For this report I calculated the defect formation energy and maximum shift of a host atom of 7 nitrogen vacancies, using PBEsol in the unnamed code, and the results are gathered in the table below.

<table>
<tr><th>crystal</th><th>crystal structure</th><th>defect</th><th>defect formation energy (eV)</th><th>max. shift of a host atom (Å)</th></tr>
<tr><td>Ga2In2AsN3</td><td>R3m</td><td>N vacancy (next to 1 Ga and 3 In), cell of 31 atoms</td><td>1.8</td><td>0.111</td></tr>
<tr><td>NbMoN2</td><td>P-6m2</td><td>N vacancy, cell of 35 atoms</td><td>2.1</td><td>0.077</td></tr>
<tr><td>Zr3SiGe2N8</td><td>Imm2</td><td>N vacancy (next to 1 Ge and 3 Zr), cell of 27 atoms</td><td>2.4</td><td>0.616</td></tr>
<tr><td>Hf2Ti2C3N</td><td>R-3m</td><td>N vacancy, cell of 31 atoms</td><td>2.8</td><td>0.087</td></tr>
<tr><td>Hf3TiN4</td><td>C2/m</td><td>N vacancy (site 4 of 5), cell of 47 atoms</td><td>3.3</td><td>0.073</td></tr>
<tr><td>ZrHfN2</td><td>P-6m2</td><td>N vacancy, cell of 47 atoms</td><td>3.5</td><td>0.085</td></tr>
<tr><td>Si3Ge3N8</td><td>Cc</td><td>N vacancy (site 6 of 8), cell of 27 atoms</td><td>4.4</td><td>0.178</td></tr>
</table>

In this table there is no clear relationship between the defect formation energy and the maximum shift of a host atom. The maximum shift of a host atom ranges from 0.073 Å for the N vacancy in Hf3TiN4 up to 0.616 Å for the N vacancy in Zr3SiGe2N8.

Only neutral defects are considered, and their energies assume that atoms are exchanged with the pure elements.